# Crystals of space group Fm-3m that contain molybdenum and their lattice parameter a and density

For 9 crystals of space group Fm-3m that contain molybdenum, the lattice parameter a and density were calculated with LDA using GPAW and are given below. The mean atomic mass listed in the table is obtained from the formula alone.

| crystal | a (Å) | density (g/cm³) | mean atomic mass (u) |
|---|---|---|---|
| Sr2ZnMoO6 | 7.798 | 6.1 | 43.26 |
| Ba2ZnMoO6 | 7.977 | 7.0 | 53.20 |
| Zn6Mo | 7.480 | 7.7 | 69.75 |
| Ga6Mo | 7.709 | 7.5 | 73.47 |
| Mo3Te | 6.341 | 10.8 | 103.86 |
| Cd6Mo | 8.237 | 9.2 | 110.06 |
| TaMo3 | 6.276 | 12.6 | 117.20 |
| Ta3Mo | 6.419 | 16.0 | 159.70 |
| W3Mo | 6.251 | 17.6 | 161.87 |

A general tendency is observed for the density to fall as the lattice parameter a rises. The tendency is not followed by Cd6Mo and Sr2ZnMoO6. Although the lattice parameter a of Cd6Mo is larger (8.237 Å against 7.798 Å), its density is higher than that of Sr2ZnMoO6 (9.2 g/cm³ against 6.1 g/cm³). The lattice parameter a ranges from 6.251 Å for W3Mo to 8.237 Å for Cd6Mo. Nearly equal lattice parameter a (6.276 Å for TaMo3, 6.251 Å for W3Mo) does not imply similar density here, as the values of 12.6 g/cm³ and 17.6 g/cm³ show.